**Minimum optical phonon frequency and band gap across crystals of space group I-4m2 that contain nitrogen**

Here are 11 crystals of space group I-4m2 that contain nitrogen with their minimum optical phonon frequency and band gap. The values come from PBE calculations run in VASP.

| crystal | min. optical phonon at Γ (cm⁻¹) | band gap (eV) |
|---|---|---|
| Y2AlInN4 | -283.5 | 1.6 |
| Y2GaInN4 | -205.0 | 1.4 |
| Y2ScInN4 | -31.9 | 0.8 |
| In3As2N | 40.1 | 0.0 |
| GaIn2As2N | 51.7 | 0.0 |
| AlIn2As2N | 64.9 | 0.0 |
| Ga3As2N | 66.6 | 0.0 |
| AlGa2As2N | 76.0 | 0.0 |
| Al2Ga3N5 | 134.9 | 2.3 |
| Sc2AlN3 | 175.4 | 2.1 |
| B3PN2 | 354.3 | 1.3 |

Taking the 5 crystals that contain arsenic as one group, their mean band gap is 0.0 eV, while the other crystals average 1.6 eV. I don't see any clear relation between the minimum optical phonon frequency and the band gap in this table. In the table, a frequency with a minus sign is an imaginary frequency. Where one shows up, the structure is not stable in the form it was computed in.